We used VASP 6.6.1 with PBE to calculate the mean nearest-neighbour distance, refractive index, static permittivity and effective electron mass of 6 crystals that contain magnesium, and the table summarizes what came out.

| crystal | structure | mean nearest-neighbour distance (Å) | long-wavelength refractive index | static relative permittivity | electron mass (mₑ) |
|---|---|---|---|---|---|
| MgZnSe2 | P3m1 | 2.51 | 2.422 | 9 | 0.13 |
| Mg2ZnO3 | P-3m1 | 2.13 | 1.934 | 15 | 0.30 |
| MgSc4ZnN4F4 | F-43m | 2.06 | 2.181 | 13 | 0.40 |
| Mg4TeSeS2 | P3m1 | 2.53 | 2.159 | 8 | 0.23 |
| MgZnO2 | Pmn2_1 | 1.99 | 1.931 | 8 | 0.27 |
| Mg2SiSnO6 | R3 | 1.90 | 1.892 | 11 | 0.37 |

Of all the crystals listed, Mg4TeSeS2 has the largest mean nearest-neighbour distance (2.53 Å) and Mg2SiSnO6 the smallest (1.90 Å). There is a general tendency for the refractive index to be higher where the mean nearest-neighbour distance is larger. Mg2ZnO3 and MgSc4ZnN4F4 go against this tendency: with a mean nearest-neighbour distance of 2.13 Å, Mg2ZnO3 exceeds MgSc4ZnN4F4 (2.06 Å) in this respect, yet its refractive index, 1.934, is lower than that of MgSc4ZnN4F4, 2.181.